### Results for crystals of space group P-4m2: maximum zone-centre phonon frequency without LO shift, transverse speed of sound and band gap

We calculated the maximum zone-centre phonon frequency without LO shift, transverse speed of sound and band gap of 11 crystals of space group P-4m2 with PBE, using VASP. The values are collected below.

| crystal | max. phonon at Γ, no LO shift (cm⁻¹) | transverse speed of sound (km/s) | band gap (eV) |
|---|---|---|---|
| CdPbAs2 | 184 | 1.6 | 0.0 |
| ZrTiPd2Sn2 | 215 | 2.6 | 0.5 |
| Cd2TeS | 218 | 1.7 | 0.5 |
| CdHgTeS | 232 | 1.5 | 0.0 |
| Ga2SbP | 300 | 2.7 | 0.0 |
| ZnCuO2 | 485 | 2.3 | 0.0 |
| InBAs2 | 558 | 2.7 | 0.0 |
| InBP2 | 628 | 3.6 | 0.1 |
| AlBP2 | 657 | 5.4 | 0.7 |
| NbSiC2 | 676 | 3.1 | 0.0 |
| InBN2 | 865 | 4.2 | 0.7 |

The transverse speed of sound is highest for AlBP2 and lowest for CdHgTeS, with values of 5.4 km/s and 1.5 km/s. Sorting by transverse speed of sound roughly sorts by maximum zone-centre phonon frequency without LO shift too: a higher transverse speed of sound mostly goes with a higher maximum zone-centre phonon frequency without LO shift. An exception appears with ZrTiPd2Sn2, whose transverse speed of sound of 2.6 km/s exceeds that of CdHgTeS (1.5 km/s). Its maximum zone-centre phonon frequency without LO shift, 215 cm⁻¹, is nevertheless lower than that of CdHgTeS, 232 cm⁻¹. The 4 crystals that contain boron have a mean transverse speed of sound of 4.0 km/s, the others one of 2.2 km/s. With PBE, calculated band gaps usually come out smaller than in measurements.